# Interlayer binding energy, mean nearest-neighbour distance and layer spacing of sheets that contain sulfur

Listed below are 10 sheets that contain sulfur together with their interlayer binding energy, mean nearest-neighbour distance and layer spacing, each obtained from a PET-OMAD-S+D3(BJ) calculation in UPET.

```
crystal                           form  binding energy of the two layers (J/m²)  mean nearest-neighbour distance (Å)  layer spacing (Å)
Bi2S3            turned 180°, S over S                                    0.326                                 2.74             9.8400
Sb2TeSeS           parallel, Te over S                                    0.412                                 2.82            10.2313
Al2SeS      parallel, Se over a hollow                                    0.421                                 2.37             7.8060
GaInS2    turned 180°, S over a hollow                                    0.449                                 2.42             7.6092
SnS2            turned 180°, S over Sn                                    0.464                                 2.56             5.6162
In2SeS          turned 180°, S over In                                    0.465                                 2.57             7.9886
SiSeS          turned 180°, Se over Si                                    0.520                                 2.35             5.7172
WS2                 parallel, S over S                                    0.620                                 2.39             6.4534
MoSeS             parallel, Se over Mo                                    0.869                                 2.42             5.9846
WTeS      turned 180°, S over a hollow                                    1.024                                 2.50             6.2279
```

At 1.024 J/m², the interlayer binding energy of WTeS exceeds that of every other entry, and at 0.326 J/m², the interlayer binding energy of Bi2S3 is below all the rest. On balance, a higher interlayer binding energy goes with a smaller layer spacing in this set.

WS2 and SnS2 illustrate an exception: the interlayer binding energy of WS2 (0.620 J/m²) is higher than that of SnS2 (0.464 J/m²), but the layer spacing of WS2 (6.4534 Å) is larger than that of SnS2 (5.6162 Å). The comparison of In2SeS with GaInS2 gives a further counter-example. The interlayer binding energy of In2SeS is higher (0.465 J/m² versus 0.449 J/m²), yet its layer spacing is larger, at 7.9886 Å as opposed to 7.6092 Å. Although the interlayer binding energy of SnS2 (0.464 J/m²) is close to that of In2SeS (0.465 J/m²), their layer spacings differ markedly: 5.6162 Å against 7.9886 Å.